CP2K 2026.2 was used to calculate the density of states near the Fermi level, degree of spin polarisation near the Fermi level, Fermi velocity and net spin moment per atom of 15 crystals that contain cobalt with LDA, and the results were entered in the table. The geometries used here came from an earlier relaxation with PBEsol.

| crystal | structure | DOS within 0.2 eV of the Fermi level (states/eV per atom) | degree of spin polarisation (%) | mean Fermi velocity (×10⁵ m/s) | net moment per atom (μB) |
|---|---|---|---|---|---|
| Al2CoAg | P4/mmm | 0.371 | 0.86 | 5.8 | 0.1 |
| TiCo2Sn | Heusler | 0.384 | 41.73 | 2.9 | 0.5 |
| CoNiSi2 | Pmm2 | 0.405 | 19.71 | 3.6 | 0.1 |
| Fe3Co | Immm | 0.482 | 23.46 | 4.6 | 2.4 |
| FeCoB2 | Amm2 | 0.683 | 37.17 | 2.0 | 0.2 |
| CoCu | C2/m | 0.838 | 61.62 | 3.1 | 0.8 |
| MnFe2Co | P4mm | 0.839 | 45.70 | 2.3 | 2.0 |
| AlFeCoNi | P4mm | 0.873 | 58.50 | 2.5 | 1.1 |
| FeCo | P2_1/m | 0.900 | 67.28 | 3.2 | 2.2 |
| FeCo3 | Pmmm | 0.946 | 66.33 | 3.3 | 1.8 |
| MnFeCo2 | P2/m | 1.027 | 4.07 | 2.7 | 2.1 |
| CrGaCo2 | Heusler | 1.075 | 92.20 | 1.3 | 0.8 |
| Co3Ag | Pmmm | 1.091 | 71.84 | 2.8 | 1.3 |
| FeCoNi | Imm2 | 1.095 | 72.22 | 2.6 | 1.6 |
| CoNi2Cu | P2/m | 1.294 | 73.27 | 2.4 | 0.7 |

No crystal in the table exceeded CoNi2Cu in density of states near the Fermi level, which came to 1.294 states/eV per atom, and none fell below Al2CoAg, at 0.371 states/eV per atom. The table showed a tendency for crystals of higher degree of spin polarisation near the Fermi level to have a higher density of states near the Fermi level. An exception was CoCu: its degree of spin polarisation near the Fermi level of 61.62 % was higher than the 4.07 % of MnFeCo2, yet its density of states near the Fermi level, 0.838 states/eV per atom, was lower than that of MnFeCo2, 1.027 states/eV per atom.